For 11 crystals with the zinc-blende structure I calculated the lattice parameter a and density of states near the Fermi level with r2SCAN, using the unnamed code. The results are in the table below.

| crystal | a (Å) | DOS within 0.2 eV of the Fermi level (states/eV per atom) |
|---|---|---|
| NaSb | 6.9469 | 1.93 |
| CuO | 4.4634 | 1.13 |
| MoN | 4.6289 | 1.05 |
| NiN | 4.2789 | 0.87 |
| CuSe | 5.4407 | 0.79 |
| InGe | 6.1460 | 0.66 |
| FeN | 4.1943 | 0.55 |
| PdGe | 5.5750 | 0.45 |
| NbC | 4.8324 | 0.43 |
| TlBi | 6.9035 | 0.21 |
| GePb | 6.3484 | 0.14 |

I see no clear relation between density of states near the Fermi level and lattice parameter a in this table. Averaged over the 3 crystals that contain germanium, the density of states near the Fermi level is 0.42 states/eV per atom, against 0.87 states/eV per atom for the rest. The highest density of states near the Fermi level in the table belongs to NaSb (1.93 states/eV per atom), the lowest to GePb (0.14 states/eV per atom).